### Degree of spin polarisation near the Fermi level and density of states near the Fermi level of crystals that contain copper

For 9 crystals that contain copper we calculated the degree of spin polarisation near the Fermi level and density of states near the Fermi level with PBE in FLEUR MaX-R8.1, and the results are gathered in the table below. The crystal structures used here had been relaxed beforehand with PBEsol. Unlike the other columns, the mean atomic mass comes straight from the formula rather than from the calculations.

| crystal | structure | mean atomic mass (u) | degree of spin polarisation (%) | DOS within 0.2 eV of the Fermi level (states/eV per atom) |
|---|---|---|---|---|
| AlCo6Cu | P4/mmm | 55.5 | 79 | 1.26 |
| ErCoCuB2 | I-4m2 | 62.3 | 78 | 3.24 |
| CoCuAg2 | Heusler | 84.6 | 77 | 1.32 |
| Co2Cu2Ag | C2/m | 70.6 | 67 | 0.94 |
| CoCu | Pmmn | 61.2 | 60 | 0.87 |
| AlCoNiCu | F-43m | 52.0 | 56 | 1.20 |
| CoCu4 | C2/m | 62.6 | 53 | 0.72 |
| CoNi2Cu2 | R3m | 60.7 | 53 | 0.95 |
| Co2Cu3 | R-3m | 61.7 | 39 | 0.53 |

On the whole, the degree of spin polarisation near the Fermi level follows the density of states near the Fermi level: where the density of states near the Fermi level is higher, the degree of spin polarisation near the Fermi level tends to be higher too. The tendency does not hold for AlCoNiCu and Co2Cu2Ag. Although the density of states near the Fermi level of AlCoNiCu is higher (1.20 states/eV per atom against 0.94 states/eV per atom), its degree of spin polarisation near the Fermi level is lower than that of Co2Cu2Ag (56 % against 67 %). The same happens with CoNi2Cu2 and CoCu: although the density of states near the Fermi level of CoNi2Cu2 is higher (0.95 states/eV per atom compared with 0.87 states/eV per atom), the degree of spin polarisation near the Fermi level of CoNi2Cu2 is lower, at 53 % against 60 % for CoCu. AlCo6Cu shows the highest degree of spin polarisation near the Fermi level in this set, 79 %, and Co2Cu3 the lowest, 39 %.